## Calculated lattice parameter a, elastic constant C33, longitudinal speed of sound and elastic constant C13 of crystals of space group P4mm that contain germanium

For 9 crystals of space group P4mm that contain germanium, the lattice parameter a, elastic constant C33, longitudinal speed of sound and elastic constant C13 were calculated with MACE-MPA-0 using MACE 0.3.16 and are given below.

```
crystal    a (Å)  C33 (GPa)  longitudinal speed of sound (km/s)  C13 (GPa)
TaWSi2Ge2   3.31      377.3                               5.665         87
TiWSi2Ge2   3.28      313.0                               5.758         70
WMoSi2Ge2   3.27      396.2                               6.606         95
WSiGe       3.27      408.7                               6.275        118
MoSiGe      3.26      332.2                               7.114        101
W2Si3Ge     3.24      534.9                               6.979        145
NiRuSiGe    2.96      193.8                               5.253        151
CdCoNiGe    2.89      176.5                               4.639        105
VIrRuGe     2.88      326.9                               5.084        194
```

As a rule, crystals whose elastic constant C13 is higher have a smaller lattice parameter a. An exception is formed by W2Si3Ge and CdCoNiGe: W2Si3Ge has the higher elastic constant C13 (145 GPa against 105 GPa), yet its lattice parameter a is larger (3.24 Å against 2.89 Å).